# Volume per atom and Fermi velocity for a set of crystals of two elements

For this report I calculated the volume per atom and Fermi velocity of 8 crystals of two elements, using rSCAN in GPAW 26.7.0, and the results are gathered in the table below.

\begin{tabular}{lrrr}
\hline
crystal & structure & volume per atom (Å³) & mean Fermi velocity (×10⁵ m/s) \\
\hline
TaN & rock salt & 10.59 & 9.90 \\
TaC & rock salt & 11.07 & 10.00 \\
NiCu3 & I4/mmm & 11.14 & 5.91 \\
Rh2P & antifluorite & 14.10 & 8.73 \\
CuS & rock salt & 14.38 & 7.68 \\
YAu & CsCl type & 23.08 & 6.82 \\
YMg3 & Fm-3m & 24.42 & 6.76 \\
TlSe & P6\_3/mmc & 33.12 & 5.77 \\
\hline
\end{tabular}

- The volume per atom is largest for TlSe, at 33.12 Å³, and smallest for TaN, at 10.59 Å³.
- Broadly speaking, the Fermi velocity falls as the volume per atom rises, though there are some exceptions.
- CuS and NiCu3 are a case where the tendency fails, since CuS has the larger volume per atom (14.38 Å³ compared with 11.14 Å³) but a Fermi velocity that is higher (7.68 ×10⁵ m/s compared with 5.91 ×10⁵ m/s).
- TaC (volume per atom 11.07 Å³) and NiCu3 (volume per atom 11.14 Å³) are nearly identical in volume per atom but not in Fermi velocity, which is 10.00 ×10⁵ m/s and 5.91 ×10⁵ m/s respectively.